Each row of the table is one of 7 films with (11-20) faces. The columns give the mean nearest-neighbour distance and net spin moment per atom. These are results of PBE calculations in SIESTA 5.4.2.

| crystal | crystal structure | film | mean nearest-neighbour distance (Å) | net moment per atom (μB) |
|---|---|---|---|---|
| VSe(11-20) | – | 7 Å, Se at the surface | 2.531 | 1.3 |
| KCrS2(11-20) | R-3m | 3.6 Å | 2.517 | 0.8 |
| FeNi(11-20) | WC type | 6.2 Å | 2.442 | 1.8 |
| V2SeS(11-20) | – | 7 Å, S at the surface | 2.427 | 1.2 |
| V2PSe(11-20) | – | 7 Å, P at the surface | 2.403 | 0.9 |
| AlCoNi(11-20) | P3m1 | 3.9 Å | 2.397 | 0.6 |
| CdNiSe2(11-20) | R3m | 4.1 Å | 2.389 | 0.2 |

The net spin moment per atom ranges from 0.2 μB for CdNiSe2(11-20) to 1.8 μB for FeNi(11-20). The mean nearest-neighbour distance and the net spin moment per atom tend to rise together. There may be exceptions. An exception is KCrS2(11-20). Its mean nearest-neighbour distance of 2.517 Å is larger than the 2.427 Å of V2SeS(11-20). Its net spin moment per atom of 0.8 μB is smaller than the 1.2 μB of V2SeS(11-20).